We have now completed r2SCAN calculations in VASP 6.6.1 for 13 crystals of three elements, and the table below gives the resulting Fermi velocity and density of states near the Fermi level for each of them. The structures used here were relaxed beforehand with PBEsol.

| crystal | structure | mean Fermi velocity (×10⁵ m/s) | DOS within 0.2 eV of the Fermi level (states/eV per atom) |
|---|---|---|---|
| Ti2CN | P4/mmm | 6.387 | 0.30 |
| CrMoN2 | P-3m1 | 4.675 | 0.63 |
| NbWC | P3m1 | 6.646 | 0.34 |
| Co2NiCu | P-6m2 | 3.452 | 0.85 |
| NbWMo | P3m1 | 8.014 | 0.46 |
| InAuO2 | P3m1 | 2.786 | 0.38 |
| InPN2 | P3m1 | 5.204 | 0.21 |
| Co2PtRh | P2/m | 3.946 | 0.81 |
| Ni2PCl | P3m1 | 1.455 | 0.91 |
| AuPdSn2 | P-3m1 | 10.246 | 0.32 |
| V2FeRu | P4/mmm | 2.674 | 0.94 |
| SiGeSn2 | Fmm2 | 9.683 | 0.34 |
| TaCrN2 | P3m1 | 4.269 | 0.38 |

On the whole, crystals with a higher Fermi velocity tend to have a lower density of states near the Fermi level, although the trend is not without exceptions. Against this trend, SiGeSn2 combines a higher Fermi velocity than InPN2 (9.683 ×10⁵ m/s versus 5.204 ×10⁵ m/s) with a density of states near the Fermi level that is higher (0.34 states/eV per atom versus 0.21 states/eV per atom). CrMoN2 and InAuO2 form a further exception: CrMoN2 has the higher Fermi velocity of the two (4.675 ×10⁵ m/s against 2.786 ×10⁵ m/s), yet its density of states near the Fermi level of 0.63 states/eV per atom is higher than the 0.38 states/eV per atom of InAuO2. The density of states near the Fermi level ranges from 0.21 states/eV per atom for InPN2 up to 0.94 states/eV per atom for V2FeRu.